### Crystals of space group R-3m that contain sulfur: elastic constant C13, elastic constant C44, elastic constant C33 and volume per atom

We ran PET-OMAD-S calculations in UPET for 11 crystals of space group R-3m that contain sulfur. The table shows the resulting elastic constant C13, elastic constant C44, elastic constant C33 and volume per atom.

```
crystal,C13 (GPa),C44 (GPa),C33 (GPa),volume per atom (Å³)
YTaS2,110,91,163,17.5
LiMoS2,59,40,128,14.8
Cd4TeS3,55,36,108,21.4
CsYS2,27,26,89,27.9
RbYS2,25,27,78,26.4
LiYS2,25,23,76,19.6
NaYS2,24,29,73,22.1
KYS2,24,27,73,25.0
SrPb3Se2S2,39,42,68,27.5
Pb8TeSeS6,42,45,68,26.9
Pb2TeS,41,43,64,29.4
```

The elastic constant C13 and the elastic constant C44 mostly go together: a higher elastic constant C13 usually means a higher elastic constant C44. CsYS2 and NaYS2 break the trend. With 27 GPa, the elastic constant C13 of CsYS2 is higher than the 24 GPa of NaYS2. The elastic constant C44 of CsYS2 is lower, though: 26 GPa against 29 GPa. YTaS2 has the highest elastic constant C44, at 91 GPa. LiYS2 has the lowest elastic constant C44, at 23 GPa.